The following values of formation energy and minimum direct gap for 13 crystals that contain hydrogen are calculated, not measured. The calculations used PBE+D3(BJ) as implemented in VASP. The mean atomic mass column is derived from the formula, not from the calculations.

| crystal | formation energy (eV/atom) | minimum direct gap (eV) | mean atomic mass (u) |
|---|---|---|---|
| AlH4NF4 (I4/mcm) | -1.9975 | 6.60 | 12.1 |
| LiH3CO3 (Pna2_1) | -1.2845 | 5.21 | 8.7 |
| LiHO (Cmcm) | -1.5670 | 3.99 | 8.0 |
| AsHO3 (R-3) | -0.8288 | 2.87 | 24.8 |
| CdHgH3F (Amm2) | -0.1727 | 2.08 | 55.8 |
| CdH2O2 (P3m1) | -0.8897 | 1.80 | 29.3 |
| CaMgHN (I4_1md) | -0.7214 | 1.68 | 19.8 |
| AgSbH4O4 (P2/m) | -0.8069 | 1.17 | 29.8 |
| MgHgH3F (Amm2) | -0.5294 | 0.72 | 41.2 |
| Li2TeH2O (Pm) | -0.9612 | 0.69 | 26.6 |
| Au2PH2Cl (Pm) | 0.0799 | 0.63 | 77.1 |
| La2HSe2I (Pmm2) | -1.6598 | 0.56 | 93.9 |
| Y2HSe2I (Pmm2) | -1.5892 | 0.38 | 77.3 |

Au2PH2Cl has the highest formation energy in the table, at 0.0799 eV/atom, while AlH4NF4 has the lowest, at -1.9975 eV/atom. The formation energy shows no obvious dependence on the mean atomic mass across the table. Not all of these crystals need be possible to make. Calculations like these do not decide that, and some exist only on paper.